# Calculated formation energy and band gap of crystals that contain oxygen

For 10 crystals that contain oxygen, the formation energy and band gap were obtained from MS0 calculations carried out with VASP 6.6.1, and the results are collected in the following table.

| crystal | formation energy (eV/atom) | band gap (eV) |
|---|---|---|
| Zr3HfO8 (I-42m) | -3.6893 | 4.8 |
| TiSiO4 (I-4m2) | -2.9665 | 2.6 |
| ScGaO3 (R-3c) | -2.7183 | 4.3 |
| TiGeO4 (I-4m2) | -2.5176 | 3.0 |
| TiSnO4 (I-4m2) | -2.5166 | 2.9 |
| ZrHfN2O (I4mm) | -2.3457 | 2.1 |
| HfTiN2O (I4mm) | -2.2160 | 1.5 |
| WMoO6 (P4/n) | -2.0811 | 0.9 |
| Sr3MgO (Pm-3m) | -1.1024 | 0.0 |
| Ba3MgO (Pm-3m) | -1.0894 | 0.0 |

The sequence TiSiO4 2.6 eV, TiGeO4 3.0 eV, TiSnO4 2.9 eV shows no steady trend in the band gap down the group. A larger band gap is usually accompanied by a lower formation energy in this table. An exception is TiGeO4 compared with TiSiO4. Its band gap is larger: 3.0 eV versus 2.6 eV. Its formation energy is higher: -2.5176 eV/atom versus -2.9665 eV/atom.